## Distance to the site's neighbours, change in volume per atom and density of states near the Fermi level of selenium-doped crystals

The table below lists distance to the site's neighbours, change in volume per atom and density of states near the Fermi level for 11 selenium-doped crystals, calculated with r2SCAN+D3(BJ) in the unnamed plane-wave code.

```
crystal   crystal structure                      defect  mean distance to neighbours (Å)  change in volume (%)  DOS within 0.4 eV of the Fermi level (states/eV per atom)
Ba2IrO4              I4/mmm  Se-doped, cell of 35 atoms                            2.419                   3.9                                                        0.5
BaZn2P2              I4/mmm  Se-doped, cell of 25 atoms                            2.631                   1.0                                                        0.1
In3Te4                 R-3m  Se-doped, cell of 28 atoms                            2.698                  -1.1                                                        0.2
Zr3Te2               I4/mmm  Se-doped, cell of 25 atoms                            2.769                  -1.2                                                        0.6
TiPdMoS6                 Cm  Se-doped, cell of 27 atoms                            2.626                   0.8                                                        0.2
HfTe2             CdI2 type  Se-doped, cell of 27 atoms                            2.671                  -0.7                                                        0.2
Hf3Te2               I4/mmm  Se-doped, cell of 25 atoms                            2.756                  -1.1                                                        0.5
NbS2              CdI2 type  Se-doped, cell of 27 atoms                            2.598                   0.9                                                        0.5
Pt4Te7S                P3m1  Se-doped, cell of 36 atoms                            2.556                  -0.5                                                        0.4
SrCu4As2               R-3m  Se-doped, cell of 28 atoms                            2.487                   0.3                                                        0.2
Nb2WMoS8               Pmm2  Se-doped, cell of 24 atoms                            2.562                   1.0                                                        0.4
```

Distance to the site's neighbours generally runs against change in volume per atom: crystals whose change in volume per atom is larger mostly have a smaller distance to the site's neighbours. An exception: Se-doped BaZn2P2 has a change in volume per atom of 1.0 % against -0.5 % for Se-doped Pt4Te7S, so the larger value, but a distance to the site's neighbours of 2.631 Å against 2.556 Å, which is larger.

Another exception: Se-doped NbS2 has a larger change in volume per atom than Se-doped SrCu4As2 (0.9 % versus 0.3 %), while its distance to the site's neighbours is larger (2.598 Å versus 2.487 Å). The 5 entries that contain tellurium have an average change in volume per atom of -0.9 %, compared with 1.3 % for all other entries.